Computed density and band gap for crystals that contain phosphorus

Using CP2K 2026.2 at the rev-vdW-DF2 level, I obtained the density and band gap for 12 crystals that contain phosphorus, as tabulated below.

```
crystal,density (g/cm³),band gap (eV)
NaPF6 (Fm-3m),2.307,6.82
AlGa2P3 (P3m1),3.443,1.65
NaSrP (P-62m),3.107,1.21
In3SbAsP (P3m1),5.162,0.00
Al4AsP3 (P-43m),2.672,1.36
AlIn4AsP4 (Imm2),4.413,0.46
AlBP2 (R3m),2.565,0.68
GaIn2P3 (Imm2),4.444,0.52
Ga3SbAsP (Imm2),4.875,0.00
BP (wurtzite),2.951,1.13
InBPN (P3m1),5.066,0.00
Ga2InP3 (I-4m2),4.255,0.84
```

Across the table, the band gap and the density broadly move in opposite directions. An exception is found for AlGa2P3 and AlBP2: the band gap of AlGa2P3 is larger (1.65 eV against 0.68 eV), yet its density is higher (3.443 g/cm³ against 2.565 g/cm³).